# Density of states near the Fermi level and Fermi velocity across crystals of space group P-3m1

Calculations with RPBE in SIESTA gave the density of states near the Fermi level and Fermi velocity listed here. The table holds 7 crystals of space group P-3m1. The crystal structures were relaxed beforehand with PBEsol. Mean atomic mass comes from the formula alone. No calculation is needed.

| crystal | DOS within 0.2 eV of the Fermi level (states/eV per atom) | mean Fermi velocity (×10⁵ m/s) | mean atomic mass (u) |
|---|---|---|---|
| Fe2Ni | 0.888 | 3.209 | 56.79 |
| HfTiN2 | 0.394 | 4.465 | 63.59 |
| CoCuSn2 | 0.641 | 5.373 | 89.97 |
| In2Ni | 0.589 | 6.159 | 96.11 |
| Al2Ni | 0.388 | 6.273 | 37.55 |
| NiSi2 | 0.290 | 9.711 | 38.29 |
| CuAuSn2 | 0.319 | 11.797 | 124.48 |

The highest Fermi velocity in the table belongs to CuAuSn2. The lowest belongs to Fe2Ni. As a rule, a higher Fermi velocity comes with a lower density of states near the Fermi level. The rule is not strict. Compare CoCuSn2 with HfTiN2. CoCuSn2 has the higher Fermi velocity: 5.373 ×10⁵ m/s against 4.465 ×10⁵ m/s. Its density of states near the Fermi level is higher, though: 0.641 states/eV per atom against 0.394 states/eV per atom.